The 18 films with (110) faces that contain palladium in the table below were treated with r2SCAN in the unnamed code, and their calculated maximum atomic spin moment, density of states near the Fermi level and work function are listed. The crystal structures used in these calculations had previously been relaxed with PBEsol.

```json
[
  {"crystal": "Ni6AuPd(110)", "crystal structure": "–", "film": "8 Å, Au at the surface", "max. spin moment of an atom (μB)": 0.9, "DOS within 0.2 eV of the Fermi level (states/eV per atom)": 1.039, "work function (eV)": 5.040},
  {"crystal": "Ni3Pd(110)", "crystal structure": "Pmmm", "film": "8.3 Å", "max. spin moment of an atom (μB)": 0.9, "DOS within 0.2 eV of the Fermi level (states/eV per atom)": 1.092, "work function (eV)": 4.850},
  {"crystal": "Ni5Cu2Pd3(110)", "crystal structure": "–", "film": "9 Å, Cu at the surface", "max. spin moment of an atom (μB)": 0.9, "DOS within 0.2 eV of the Fermi level (states/eV per atom)": 1.124, "work function (eV)": 4.687},
  {"crystal": "Ni6PdPt(110)", "crystal structure": "–", "film": "8 Å, Pt at the surface", "max. spin moment of an atom (μB)": 0.9, "DOS within 0.2 eV of the Fermi level (states/eV per atom)": 1.015, "work function (eV)": 5.019},
  {"crystal": "NiCuPd2(110)", "crystal structure": "–", "film": "8 Å, Cu at the surface", "max. spin moment of an atom (μB)": 1.0, "DOS within 0.2 eV of the Fermi level (states/eV per atom)": 0.953, "work function (eV)": 4.801},
  {"crystal": "NiPd(110)", "crystal structure": "P4/mmm", "film": "5.6 Å", "max. spin moment of an atom (μB)": 1.0, "DOS within 0.2 eV of the Fermi level (states/eV per atom)": 1.158, "work function (eV)": 4.842},
  {"crystal": "NiAuPd2(110)", "crystal structure": "–", "film": "8 Å, Au at the surface", "max. spin moment of an atom (μB)": 1.1, "DOS within 0.2 eV of the Fermi level (states/eV per atom)": 0.944, "work function (eV)": 5.199},
  {"crystal": "Ni5Pd3Pt2(110)", "crystal structure": "–", "film": "9 Å, Pt at the surface", "max. spin moment of an atom (μB)": 1.1, "DOS within 0.2 eV of the Fermi level (states/eV per atom)": 1.135, "work function (eV)": 5.311},
  {"crystal": "Ni5Pd3Ru2(110)", "crystal structure": "–", "film": "9 Å, Ru at the surface", "max. spin moment of an atom (μB)": 2.0, "DOS within 0.2 eV of the Fermi level (states/eV per atom)": 0.978, "work function (eV)": 4.896},
  {"crystal": "CoPd(110)", "crystal structure": "Pmmm", "film": "6.4 Å", "max. spin moment of an atom (μB)": 2.2, "DOS within 0.2 eV of the Fermi level (states/eV per atom)": 0.783, "work function (eV)": 4.924},
  {"crystal": "CoNiPd2(110)", "crystal structure": "Pmm2", "film": "10.6 Å", "max. spin moment of an atom (μB)": 2.2, "DOS within 0.2 eV of the Fermi level (states/eV per atom)": 0.902, "work function (eV)": 4.907},
  {"crystal": "MnCrNiPd(110)", "crystal structure": "–", "film": "8 Å, Cr at the surface", "max. spin moment of an atom (μB)": 3.7, "DOS within 0.2 eV of the Fermi level (states/eV per atom)": 0.687, "work function (eV)": 4.369},
  {"crystal": "MnFePdSi(110)", "crystal structure": "F-43m", "film": "4.1 Å", "max. spin moment of an atom (μB)": 3.8, "DOS within 0.2 eV of the Fermi level (states/eV per atom)": 0.576, "work function (eV)": 4.260},
  {"crystal": "MnCoNiPd(110)", "crystal structure": "Pmm2", "film": "4.2 Å", "max. spin moment of an atom (μB)": 3.9, "DOS within 0.2 eV of the Fermi level (states/eV per atom)": 0.664, "work function (eV)": 4.679},
  {"crystal": "Mn2FeCoPd2Si2(110)", "crystal structure": "–", "film": "8 Å, Co at the surface", "max. spin moment of an atom (μB)": 4.0, "DOS within 0.2 eV of the Fermi level (states/eV per atom)": 0.409, "work function (eV)": 4.527},
  {"crystal": "Mn2NiPd(110)", "crystal structure": "–", "film": "8 Å, Mn at the surface", "max. spin moment of an atom (μB)": 4.0, "DOS within 0.2 eV of the Fermi level (states/eV per atom)": 0.539, "work function (eV)": 4.530},
  {"crystal": "Mn2CrFePd2Si2(110)", "crystal structure": "–", "film": "8 Å, Cr at the surface", "max. spin moment of an atom (μB)": 4.0, "DOS within 0.2 eV of the Fermi level (states/eV per atom)": 0.510, "work function (eV)": 4.447},
  {"crystal": "Mn2FeCuPd2Si2(110)", "crystal structure": "–", "film": "8 Å, Cu at the surface", "max. spin moment of an atom (μB)": 4.1, "DOS within 0.2 eV of the Fermi level (states/eV per atom)": 0.404, "work function (eV)": 4.640}
]
```

Values of the work function range from 4.260 eV for MnFePdSi(110) to 5.311 eV for Ni5Pd3Pt2(110). A larger work function is, on the whole, accompanied by a higher density of states near the Fermi level. This tendency is not without exceptions. NiAuPd2(110) has a larger work function than NiPd(110) (5.199 eV against 4.842 eV), yet its density of states near the Fermi level is lower (0.944 states/eV per atom against 1.158 states/eV per atom). A similar work function does not imply a similar density of states near the Fermi level: Ni5Cu2Pd3(110) and MnCoNiPd(110), at 4.687 eV and 4.679 eV, have densities of states near the Fermi level of 1.124 states/eV per atom and 0.664 states/eV per atom respectively.